### Crystals of four elements: band gaps

I ran 12 crystals of four elements through VASP at the HSE06 level. The table gives their band gaps. Before these runs, the structures were relaxed with a different method, PBEsol. I didn't calculate the mean atomic mass. It's taken from the formula of each crystal.

\begin{tabular}{lrr}
\hline
crystal & band gap (eV) & mean atomic mass (u) \\
\hline
SrLa3As3S (P-6m2) & 1.108 & 95 \\
CuAgSi4Sb6 (Cm) & 0.000 & 85 \\
LaCuSeO (P4/nmm) & 2.701 & 74 \\
La8SeS7O4 (P1) & 3.140 & 74 \\
Al4CoPtRu2 (P4/mmm) & 0.000 & 71 \\
Pb2Sb3AsO12 (P312) & 3.169 & 58 \\
MgTiSb2S6 (R3) & 1.346 & 51 \\
ZnBe3Se2S2 (P3m1) & 4.100 & 39 \\
Sc4AlInN6 (C2/m) & 2.089 & 34 \\
SrCaTi2O6 (I-42m) & 3.663 & 32 \\
ScInSi2O7 (C2/c) & 5.464 & 30 \\
YAl4GaN6 (Cm) & 4.064 & 29 \\
\hline
\end{tabular}

If you sort by mean atomic mass, the band gap mostly drops as you go. A higher mean atomic mass tends to mean a smaller band gap. It doesn't hold for every pair. La8SeS7O4 has a mean atomic mass of 74 u and MgTiSb2S6 one of 51 u. Still, the band gap of La8SeS7O4 (3.140 eV) is larger than that of MgTiSb2S6 (1.346 eV). Of these crystals, 5 contain oxygen. Their mean band gap is 3.627 eV, against 1.815 eV for the rest.